## Calculated defect formation energy, outward shift of the neighbours and maximum shift of a host atom of point defects in crystals that contain nitrogen

The following 14 point defects in crystals that contain nitrogen are shown with defect formation energy, outward shift of the neighbours and maximum shift of a host atom. The calculations used PET-OMAD-S and were run in UPET.

| crystal | crystal structure | defect | defect formation energy (eV) | mean outward shift of neighbours (Å) | max. shift of a host atom (Å) |
|---|---|---|---|---|---|
| WMoN2 | P-6m2 | Mo vacancy, +1% biaxial strain in the (0001) plane, cell of 35 atoms | -1.6 | 0.05 | 0.13 |
| B4AsN3 | Pmm2 | As vacancy, cell of 31 atoms | -1.6 | -0.12 | 0.47 |
| NbN | NiAs type | Nb vacancy, cell of 35 atoms | -1.0 | 0.08 | 0.08 |
| ZrN | rock salt | Zr vacancy, cell of 53 atoms | -0.5 | 0.07 | 0.07 |
| ZrHfTiN3 | P3m1 | Zr-on-Ti antisite, +1.5% biaxial strain in the (0001) plane, cell of 24 atoms | -0.1 | 0.06 | 0.06 |
| ZrHfN2 | R-3m | Hf-on-Zr antisite, cell of 28 atoms | 0.1 | -0.04 | 0.04 |
| HfTaNbN3 | P2_1/m | Ta vacancy, cell of 23 atoms | 0.3 | 0.07 | 0.26 |
| Y2Sc2InN5 | C2/m | Y-on-Sc antisite, cell of 30 atoms | 0.5 | 0.07 | 0.08 |
| Ta6CN2 | P312 | C-on-N antisite (site 1 of 2), cell of 27 atoms | 1.3 | 0.00 | 0.01 |
| AlGa3P2N2 | P3m1 | Ga vacancy (site 1 of 3), cell of 31 atoms | 2.1 | 0.13 | 0.44 |
| ZrTi5N6 | P-3m1 | N vacancy (site 1 of 3), cell of 47 atoms | 3.0 | 0.05 | 0.07 |
| Al3GaPN3 | P3m1 | N vacancy (next to 1 Al and 3 Ga), cell of 31 atoms | 3.2 | -0.10 | 0.24 |
| TaMoN2 | P-6 | Ta vacancy (3-fold site), cell of 35 atoms | 3.2 | -0.03 | 0.06 |
| YSc5N6 | P-3m1 | Sc vacancy (site 2 of 3), cell of 35 atoms | 9.7 | 0.16 | 0.16 |

Knowing the maximum shift of a host atom of a crystal here says little about its outward shift of the neighbours. The outward shift of the neighbours ranges from -0.12 Å for the As vacancy in B4AsN3 to 0.16 Å for the Sc vacancy in YSc5N6. Each defect is neutral. Its energy assumes atoms are exchanged with the pure elements.